For 7 films with (10-10) faces that contain tellurium, the table gives the density of states near the Fermi level and work function calculated with LDA in SIESTA. Structures used here come from an earlier relaxation with PBEsol.

\begin{tabular}{lrrrr}
\hline
crystal & crystal structure & film & DOS within 0.2 eV of the Fermi level (states/eV per atom) & work function (eV) \\
\hline
Fe3TeSe2(10-10) & – & 10 Å, Te at the surface & 1.223 & 4.65 \\
CrTe(10-10) & NiAs type & 14.0 Å & 0.701 & 4.68 \\
Pd3PtTe2Se2(10-10) & – & 7 Å, Se at the surface & 0.661 & 5.43 \\
MnPdTe2(10-10) & P-3m1 & 3.6 Å & 0.656 & 4.88 \\
NiTe(10-10) & NiAs type & 13.8 Å & 0.637 & 4.78 \\
Pd3PtTe4(10-10) & – & 7 Å, Te at the surface & 0.484 & 4.85 \\
Pt2Te3Se(10-10) & – & 14 Å, Se at the surface & 0.412 & 5.53 \\
\hline
\end{tabular}

- Crystals with a larger work function mostly have a lower density of states near the Fermi level.
- Not every pair follows this. For Pd3PtTe2Se2(10-10), the work function is larger than for NiTe(10-10) (5.43 eV against 4.78 eV), but the density of states near the Fermi level is higher (0.661 states/eV per atom against 0.637 states/eV per atom).
- Work function ranges from 4.65 eV for Fe3TeSe2(10-10) to 5.53 eV for Pt2Te3Se(10-10).